Crystals of space group C2: band gaps

We calculated the band gaps of 11 crystals of space group C2 with PBE, using CP2K 2026.2, and collected the results in the table. All structures had first been relaxed with a separate method, r2SCAN. The mean atomic mass column needs no calculation of the crystal. The formula fixes it. As a rule, PBE gives band gaps that are smaller than the measured ones. Keep in mind that such calculations cannot show whether every one of these crystals can be made, and some are known only on paper.

```
crystal      mean atomic mass (u)  band gap (eV)
In7As2P5                       79            0.3
TaNb3P4                        73            0.0
Nb3AsP2                        69            0.0
LuYTa2O8                       63            4.1
Mg3Zn3In4N8                    47            0.0
Mg3Zn3Ga4N8                    37            1.1
Zr3Si3N8                       34            1.6
Mg2SiSnN4                      31            2.4
YScSi2O7                       27            4.7
Mg3Zn3Al4N8                    27            1.9
Si6GeSnO16                     26            4.2
```

A series in which one element moves down its group shows the band gap decreasing at every step: Mg3Zn3Al4N8 1.9 eV, Mg3Zn3Ga4N8 1.1 eV, Mg3Zn3In4N8 0.0 eV. There is a clear tendency in the table. Crystals whose mean atomic mass is higher usually have a band gap that is smaller. Zr3Si3N8 and LuYTa2O8 break the rule: LuYTa2O8 has a higher mean atomic mass (63 u against 34 u) and still a larger band gap (4.1 eV against 1.6 eV). In7As2P5 and Nb3AsP2 also break the trend. Of the two, In7As2P5 has the higher mean atomic mass, 79 u compared with 69 u, yet its band gap, 0.3 eV, is larger than that of Nb3AsP2, 0.0 eV. Averaged over the 3 crystals that contain oxygen, the band gap is 4.3 eV. The remaining crystals average 0.9 eV.